Calculated values of the electron affinity and minimum direct gap for 16 films that contain gallium are collected in the table. The calculations used PBEsol in VASP.

| crystal | crystal structure | film | electron affinity (eV) | minimum direct gap (eV) |
|---|---|---|---|---|
| AlGaIn2As3P(010) | Cm | 10.3 Å | 4.3 | 1.07 |
| GaIn3N4(010) | Cm | 6.9 Å | 4.8 | 0.78 |
| Ga2SbP(110) | – | 9 Å, P at the surface | 4.5 | 0.43 |
| AlGa2P2N(100) | Imm2 | 7.2 Å | 4.6 | 0.43 |
| Ga2InAs2P(100) | Imm2 | 4.1 Å | 3.7 | 1.73 |
| GaAlN2(11-20) | P3m1 | 6.3 Å | 3.7 | 2.25 |
| Ga5SbAs4(010) | Cm | 8.2 Å | 4.0 | 1.02 |
| Al2Ga3Sb4P(100) | Imm2 | 4.2 Å | 4.3 | 0.53 |
| GaAl3N4(010) | Cm | 6.3 Å | 3.4 | 2.54 |
| AlGaAsP(11-20) | – | 8 Å, As at the surface | 4.3 | 1.47 |
| NbGaO4(001) | C2/m | 18.9 Å | 3.6 | 3.58 |
| GaInP2(110) | Pmn2_1 | 3.6 Å | 4.4 | 0.43 |
| AlGa4Sb5(100) | Imm2 | 8.7 Å | 4.0 | 0.56 |
| AlGa4P5(11-20) | R3m | 3.9 Å | 3.8 | 2.02 |
| GaInSbAs(11-20) | R3m | 10.8 Å | 4.2 | 0.54 |
| Ga3Bi2P(100) | Imm2 | 8.5 Å | 3.9 | 0.69 |

On the whole, the minimum direct gap is smaller where the electron affinity is larger. The tendency does not hold for GaIn3N4(010) and Al2Ga3Sb4P(100): GaIn3N4(010) has the larger electron affinity, 4.8 eV against 4.3 eV, but a larger minimum direct gap, 0.78 eV against 0.53 eV. The electron affinity ranges from 3.4 eV for GaAl3N4(010) to 4.8 eV for GaIn3N4(010).